# Oxygen interstitials and their calculated defect formation energy, maximum shift of a host atom and density of states near the Fermi level

This table covers 10 oxygen interstitials. For each crystal it gives the defect formation energy, maximum shift of a host atom and density of states near the Fermi level. The values come from calculations with r2SCAN, run in the unnamed code.

| crystal | crystal structure | defect | defect formation energy (eV) | max. shift of a host atom (Å) | DOS within 0.4 eV of the Fermi level (states/eV per atom) |
|---|---|---|---|---|---|
| Hf2Pd | antifluorite | O interstitial, cell of 25 atoms | -3.336 | 0.14 | 1.109 |
| Nb15In | Pm-3m | O interstitial, cell of 33 atoms | -3.704 | 0.43 | 0.967 |
| NbPt8 | I4/mmm | O interstitial, cell of 28 atoms | 1.915 | 0.29 | 0.735 |
| Ba6Bi3O2 | I4/mmm | O interstitial, cell of 34 atoms | -2.149 | 0.43 | 0.646 |
| WMo8 | I4/mmm | O interstitial, cell of 28 atoms | 0.167 | 0.26 | 0.609 |
| HfN | I4/mmm | O interstitial, +0.75% biaxial strain in the (001) plane, cell of 33 atoms | -1.073 | 0.32 | 0.295 |
| NiSi | Pmmn | O interstitial, cell of 33 atoms | 0.622 | 0.48 | 0.271 |
| NbV3O8 | Cmmm | O interstitial, cell of 25 atoms | 0.900 | 0.45 | 0.196 |
| ScNbC2 | R-3m | O interstitial, cell of 29 atoms | 0.213 | 0.14 | 0.178 |
| Si4Sn3 | R3m | O interstitial, cell of 43 atoms | -3.809 | 0.40 | 0.123 |

The density of states near the Fermi level ranges from 0.123 states/eV per atom for the O interstitial in Si4Sn3 to 1.109 states/eV per atom for the O interstitial in Hf2Pd. No clear link between the maximum shift of a host atom and the density of states near the Fermi level appears in this table. We consider neutral defects only. Each energy assumes that atoms are exchanged with the pure elements.